# Computed formation energy, mean nearest-neighbour distance and density for crystals of space group C2/m

We calculated the formation energy, mean nearest-neighbour distance and density of 11 crystals of space group C2/m. The calculations used SevenNet-l3i5 and were run in SevenNet. The mean atomic mass comes from the formula, not from the calculations.

```
crystal       formation energy (eV/atom)  mean nearest-neighbour distance (Å)  density (g/cm³)  mean atomic mass (u)
K2AgF4                             −2.13                                2.338              3.5                    37
Ca5Zn2O7                           −2.45                                2.226              4.0                    32
SiGe3                               0.01                                2.432              4.5                    61
Sr4NbSbO8                          −2.46                                2.193              5.1                    50
Si3SnO8                            −2.27                                1.813              5.1                    28
Sc2Ge3Te3Se3                       −0.69                                2.784              5.5                    84
Zr2HfTiO8                          −3.26                                2.036              5.9                    45
Pb2SO5                             −1.40                                1.808              6.6                    66
Cd4PbSe5                           −0.50                                2.875              7.0                   105
TaNb2N3                            −0.93                                2.164             10.2                    68
Hf5MnAs4                           −0.84                                2.651             11.3                   125
```

Crystals with a higher density mostly have a higher mean atomic mass as well. An exception to the trend: Si3SnO8 has a higher density than K2AgF4 (5.1 g/cm³ against 3.5 g/cm³), but a lower mean atomic mass (28 u against 37 u). K2AgF4 has heavier atoms than Si3SnO8, yet a lower density. Its atoms take up more room (17.9 Å³ against 9.0 Å³ per atom). That accounts for the lower density.